**Films with (100) faces: ionisation energy, electron affinity and minimum direct gap**

What follows is a table of 17 films with (100) faces. The ionisation energy, electron affinity and minimum direct gap given for each were calculated in GPAW with HSE06@PBE. All crystal structures were first relaxed with a different method, namely PBEsol, and then used in these calculations.

```
crystal        crystal structure                    film  ionisation energy (eV)  electron affinity (eV)  minimum direct gap (eV)
GeO2(100)               P4_2/mnm                   6.6 Å                    9.81                    5.88                    4.087
In2O3(100)                  Pbcn                  16.0 Å                    6.94                    4.76                    2.184
In2SeS(100)               Pmn2_1                   6.0 Å                    5.91                    4.63                    1.480
Hf2SO3(100)                    –  10 Å, S at the surface                    7.21                    4.59                    2.627
GaInN2(100)               Pmn2_1                   5.0 Å                    6.14                    4.51                    1.636
Al2GaP3(100)                Imm2                   7.7 Å                    6.12                    4.03                    2.378
Ga3As2P(100)              Pmn2_1                   7.9 Å                    5.47                    3.74                    1.949
Ga3AsP2(100)              Cmc2_1                  11.6 Å                    5.66                    3.64                    2.291
Si3Ge(100)                  C2/m        19.0 Å, H-capped                    4.94                    3.59                    1.475
BaZrS3(100)                 Pnma                   3.5 Å                    5.37                    3.47                    1.904
Al2GaN3(100)              Cmc2_1                   4.7 Å                    6.32                    3.28                    3.044
MgZnO2(100)               Pmn2_1                   6.5 Å                    7.25                    3.26                    3.996
Si2Ge3Sn(100)              I-4m2         6.1 Å, H-capped                    4.81                    3.11                    1.699
Ta2O5(100)                  Pmmn                   5.8 Å                    7.30                    3.07                    4.717
MgSiO3(100)                 C2/m                   5.2 Å                    7.74                    3.00                    4.784
Y2O3(100)                      –  11 Å, O at the surface                    6.39                    1.39                    5.036
CsHF2(100)                I4/mcm                  12.2 Å                    9.32                    0.90                    8.423
```

Of all the crystals in the table, GeO2(100) has the highest ionisation energy, 9.81 eV, and Si2Ge3Sn(100) the lowest, 4.81 eV. Crystals with a larger minimum direct gap tend to have a higher ionisation energy as well, though the rule is not without exceptions. Exceptions exist, and Ga3As2P(100) and GaInN2(100) provide one. Although Ga3As2P(100) has the larger minimum direct gap of the two, 1.949 eV against 1.636 eV, its ionisation energy of 5.47 eV is lower than that of GaInN2(100), 6.14 eV.